Values for density of states near the Fermi level and mean nearest-neighbour distance of 10 crystals that contain tungsten come from optB88-vdW calculations run in VASP 6.6.1. Mean atomic mass comes straight from the formula, not from the calculations.

| crystal | mean atomic mass (u) | DOS within 0.2 eV of the Fermi level (states/eV per atom) | mean nearest-neighbour distance (Å) |
|---|---|---|---|
| IrW (Pmma) | 188.03 | 0.648 | 2.742 |
| TiTaW2 (P4mm) | 149.12 | 1.163 | 2.758 |
| TiTaW2 (Heusler) | 149.12 | 1.205 | 2.779 |
| Al2W5Mo (P-4m2) | 133.64 | 0.444 | 2.568 |
| TiAl2W5 (P-4m2) | 127.63 | 0.500 | 2.565 |
| Ta3W3N4 (P4mm) | 115.04 | 0.300 | 2.193 |
| WP (WC type) | 107.41 | 0.407 | 2.476 |
| AlW (P4/mmm) | 105.41 | 0.555 | 2.711 |
| WMoN (I4_1md) | 97.93 | 0.644 | 2.116 |
| TaCo6W (P-6m2) | 89.80 | 1.020 | 2.481 |

The mean atomic mass and the mean nearest-neighbour distance tend to move together: higher mean atomic mass, larger mean nearest-neighbour distance. TiAl2W5 and AlW go against this: TiAl2W5 has the higher mean atomic mass (127.63 u vs 105.41 u), yet its mean nearest-neighbour distance is smaller (2.565 Å vs 2.711 Å). TiTaW2 (Heusler) has the largest mean nearest-neighbour distance (2.779 Å), WMoN the smallest (2.116 Å).